Calculated values of maximum gap near the Fermi level and maximum atomic spin moment for point defects in crystals that contain tellurium

The following table contains the calculated maximum gap near the Fermi level and maximum atomic spin moment for 8 point defects in crystals that contain tellurium. All values were obtained with HSE06 in VASP. Prior to these calculations, the structures were relaxed with PBEsol.

| crystal | crystal structure | defect | max. gap near the Fermi level (eV) | max. spin moment of an atom (μB) |
|---|---|---|---|---|
| CdHgTeS | P3m1 | S-on-Cd antisite, cell of 36 atoms | 0.22 | 0.461 |
| BiSbTe2Se | – | Si-doped, sheet, cell of 20 atoms | 0.25 | 0.159 |
| SnPbTeS | R3m | Te vacancy, cell of 27 atoms | 0.51 | 0.000 |
| Zn3Cd2Te2Se3 | R3m | Bi-doped, cell of 30 atoms | 0.78 | 0.236 |
| InTe | – | 5.56% Pb, sheet | 0.88 | 0.147 |
| MoTeS | – | Bi-doped, sheet, cell of 36 atoms | 1.14 | 0.084 |
| CdTe | wurtzite | Cd vacancy, cell of 35 atoms | 1.37 | 0.168 |
| MgTe | wurtzite | As-doped, cell of 36 atoms | 2.74 | 0.250 |

The largest maximum gap near the Fermi level in the set belonged to As-doped MgTe, at 2.74 eV, while the S-on-Cd antisite in CdHgTeS had the smallest maximum gap near the Fermi level, at 0.22 eV. The data gave no indication that the maximum atomic spin moment and the maximum gap near the Fermi level were related.